Calculations with PBE+D3(BJ), run in GPAW 26.7.0, provide the lattice parameters a of the 10 crystals of space group P-3m1 that contain bismuth in the table below. Unlike the other columns, the mean atomic mass comes from the formula alone, not from the calculations.

```
crystal,mean atomic mass (u),a (Å)
BaPb2Bi2,194,5.62
Bi2Te,182,4.34
Bi2Se,166,4.17
Bi2S,150,4.09
BiSe,144,4.22
Bi2Sb4Te9,137,4.30
GaBiI,135,4.33
Cu3Bi2,122,4.11
BaMg2Bi2,121,4.84
CaMg2Bi2,101,4.71
```

The mean atomic mass does not follow the lattice parameter a in any clear way here.